Let us work through a set of 7 crystals that contain germanium. Their band gap and effective electron mass were calculated with GPAW at the PBE level and are listed below. Unlike the other columns, the mean atomic mass was not calculated with the method above but worked out from the formula.

```
crystal              band gap (eV)  mean atomic mass (u)  electron mass (mₑ)
MgZnGe2O6 (C2/c)              2.42                 33.09               0.312
SiGe (zinc blende)            0.62                 50.36               0.270
CaSiGe2S5 (Cm)                0.51                 41.52               1.482
MgGeO3 (R32)                  2.74                 28.99               0.293
Ge3N4 (P31c)                  2.01                 39.13               0.241
Ge6Sn3Te3Se2S4 (Cm)           0.38                 81.16               0.213
Si9Ge5 (C2)                   0.58                 43.99               0.281
```

Here the two properties run against each other: where the mean atomic mass is higher, the band gap is usually smaller. Compare SiGe and CaSiGe2S5. SiGe has the higher mean atomic mass, 50.36 u against 41.52 u. But its band gap, 0.62 eV, is larger than the 0.51 eV of CaSiGe2S5. The band gap ranges from 0.38 eV for Ge6Sn3Te3Se2S4 up to 2.74 eV for MgGeO3.